## Values of minimum direct gap, ionisation energy and electron affinity for films that contain phosphorus

Values of minimum direct gap, ionisation energy and electron affinity are given for 15 films that contain phosphorus. They were obtained from WC calculations run in GPAW 26.7.0. Before the calculations reported here, each structure was relaxed using PBE.

| crystal | crystal structure | film | minimum direct gap (eV) | ionisation energy (eV) | electron affinity (eV) |
|---|---|---|---|---|---|
| B2PN(11-20) | R3m | 8.7 Å | 0.94 | 4.868 | 4.66 |
| AlBPN(11-20) | P3m1 | 9.5 Å | 1.59 | 5.079 | 3.50 |
| AlGa2P2N(100) | Imm2 | 7.3 Å | 0.42 | 5.163 | 4.75 |
| In2PN(11-20) | P3m1 | 7.8 Å | 0.72 | 5.254 | 4.58 |
| GaIn2SbP2(11-20) | P3m1 | 4.3 Å | 1.68 | 5.293 | 3.75 |
| Ga3In2P5(100) | Imm2 | 6.0 Å | 0.84 | 5.368 | 4.70 |
| In2AsP(11-20) | P3m1 | 4.3 Å | 1.93 | 5.393 | 3.46 |
| Al6As5P(10-10) | P31m | 6.0 Å | 1.34 | 5.422 | 4.39 |
| Ga2AsP(11-20) | R3m | 4.0 Å | 1.87 | 5.462 | 3.70 |
| Ga5AsP4(010) | Cm | 3.9 Å | 1.96 | 5.573 | 3.75 |
| BP(110) | zinc blende | 6.4 Å | 1.50 | 5.591 | 4.96 |
| GaP(11-20) | wurtzite | 5.8 Å | 1.46 | 5.661 | 4.52 |
| AlGaInP3(11-20) | P3m1 | 4.0 Å | 2.01 | 5.753 | 3.74 |
| AlGaPN(11-20) | R3m | 3.5 Å | 2.63 | 5.888 | 3.49 |
| Li3PSe2S2(100) | P-42_1m | 15.4 Å | 1.83 | 5.914 | 4.12 |

Crystals with a larger electron affinity tend to have a smaller minimum direct gap. The trend does not hold for BP(110) relative to In2PN(11-20): electron affinity 4.96 eV against 4.58 eV, minimum direct gap 1.50 eV against 0.72 eV. The crystal with the larger electron affinity thus has the larger minimum direct gap. The minimum direct gap is largest for AlGaPN(11-20) and smallest for AlGa2P2N(100), at 2.63 eV and 0.42 eV respectively.